## Crystals with the cubic perovskite structure: minimum direct gap and effective electron mass

We calculated the minimum direct gap and effective electron mass of 6 crystals with the cubic perovskite structure. The method was LDA. The calculations ran in Elk. The crystal structures were relaxed beforehand with PBE.

| crystal | minimum direct gap (eV) | electron mass (mₑ) |
|---|---|---|
| KMgF3 | 6.964 | 0.507 |
| RbMgF3 | 6.804 | 0.463 |
| CsMgF3 | 6.381 | 0.431 |
| NaMgF3 | 6.099 | 0.544 |
| HfPbO3 | 2.360 | 0.269 |
| BaTiO3 | 1.804 | 0.603 |

Sort the crystals by minimum direct gap. The effective electron mass then follows no clear trend. The series NaMgF3 6.099 eV, KMgF3 6.964 eV, RbMgF3 6.804 eV, CsMgF3 6.381 eV replaces one element by the next one down the group. The minimum direct gap shows no steady trend. No crystal in the table has a minimum direct gap above that of KMgF3, which is 6.964 eV. No crystal has one below that of BaTiO3, which is 1.804 eV.